The table holds calculated density of states near the Fermi level and maximum atomic spin moment for 10 point defects in crystals that contain aluminium. All runs used WC in FLEUR. All calculations start from structures relaxed with PBEsol.

```
crystal	crystal structure	defect	DOS within 0.4 eV of the Fermi level (states/eV per atom)	max. spin moment of an atom (μB)
Ti3AlCo4	Im-3m	Sn-doped, cell of 32 atoms	0.883	0.7
Al2FeIr	Heusler	25% Zn	0.787	0.8
Al2CoCu3	R-3m	16.7% Pt	0.732	0.6
AlFe3H	Pm-3m	25% Cd	0.682	2.2
MnAlCo2	Heusler	25% Ni	0.503	2.8
MnAlGe	P4/nmm	25% Co	0.499	1.6
Al2CoNi	P4/mmm	Zn-doped, cell of 32 atoms	0.486	0.5
Al4CoCu2Ir	P4mm	25% Ge	0.410	0.0
Al2Cu	antifluorite	Mn-doped, cell of 24 atoms	0.375	1.6
VAl3	I4/mmm	20% Cr	0.338	0.9
```

The highest density of states near the Fermi level in the table belongs to Sn-doped Ti3AlCo4, at 0.883 states/eV per atom, and the lowest to VAl3 with 20% Cr, at 0.338 states/eV per atom. Sorting by maximum atomic spin moment does not bring the density of states near the Fermi level into any recognisable order.